This table presents the net spin moment per atom and density of states near the Fermi level of 10 crystals that contain iron. The values were computed with vdW-DF-C09 using SIESTA. The column for mean atomic mass follows from the formula of each crystal and does not depend on the calculations.

<table>
<tr><th>crystal</th><th>net moment per atom (μB)</th><th>mean atomic mass (u)</th><th>DOS within 0.2 eV of the Fermi level (states/eV per atom)</th></tr>
<tr><td>FePt (R-3m)</td><td>1.58</td><td>125</td><td>0.80</td></tr>
<tr><td>FeMoBiP (Pm)</td><td>0.24</td><td>98</td><td>0.89</td></tr>
<tr><td>Fe3Ni3Sn2 (P-6m2)</td><td>0.90</td><td>73</td><td>0.87</td></tr>
<tr><td>FeBr2 (rutile)</td><td>1.33</td><td>72</td><td>1.24</td></tr>
<tr><td>Mn3Fe3Sn2 (P-6m2)</td><td>1.39</td><td>71</td><td>0.79</td></tr>
<tr><td>Ti3Fe3Sn2 (P-6m2)</td><td>0.57</td><td>69</td><td>1.12</td></tr>
<tr><td>Fe2CoRh (P4/mmm)</td><td>2.13</td><td>68</td><td>0.82</td></tr>
<tr><td>Fe3Si (Cu3Au type)</td><td>1.52</td><td>49</td><td>0.87</td></tr>
<tr><td>Fe4N (Pm-3m)</td><td>1.72</td><td>47</td><td>1.30</td></tr>
<tr><td>KFeF3 (I4/mcm)</td><td>0.80</td><td>30</td><td>0.81</td></tr>
</table>

The density of states near the Fermi level ranges from 0.79 states/eV per atom for Mn3Fe3Sn2 to 1.30 states/eV per atom for Fe4N. Within this set, the density of states near the Fermi level does not follow the net spin moment per atom in any recognizable way.